Calculations with r2SCAN in VASP 6.6.1 gave the effective electron mass, minimum direct gap and volume per atom shown below for 12 crystals that contain germanium. No calculation is needed for the mean atomic mass, which follows from the formula.

| crystal | electron mass (mₑ) | minimum direct gap (eV) | mean atomic mass (u) | volume per atom (Å³) |
|---|---|---|---|---|
| ZnGeN2 (R-3m) | 0.36 | 1.54 | 42 | 9.52 |
| Si2GeC (I-42d) | 0.25 | 0.75 | 35 | 14.89 |
| MgGe2SnO7 (C2) | 0.32 | 3.44 | 36 | 12.22 |
| Tl3GeF7 (P4/mbm) | 0.51 | 3.94 | 74 | 17.06 |
| SiGeN2O (P2_1) | 0.42 | 4.45 | 29 | 12.83 |
| Mg2CdGeO4 (Cm) | 0.50 | 1.33 | 37 | 12.64 |
| SiGe5N8 (Pm) | 0.29 | 3.01 | 36 | 12.02 |
| ZrHf2GeO8 (P-42m) | 1.65 | 4.50 | 54 | 10.64 |
| La2TiGeO7 (Cmc2_1) | 2.96 | 3.11 | 46 | 12.40 |
| WGeO5 (Pm) | 0.70 | 1.66 | 48 | 11.32 |
| ZrGe2SnO6 (Fm-3m) | 0.32 | 1.92 | 45 | 13.40 |
| ZnGeO2 (Cmmm) | 0.33 | 1.05 | 43 | 14.97 |

Tl3GeF7 has the largest volume per atom in the table, 17.06 Å³, and ZnGeN2 the smallest, 9.52 Å³. For these crystals, the effective electron mass is not a useful indicator of the volume per atom. The 3 crystals that contain nitrogen have a mean volume per atom of 11.46 Å³. The others average 13.28 Å³.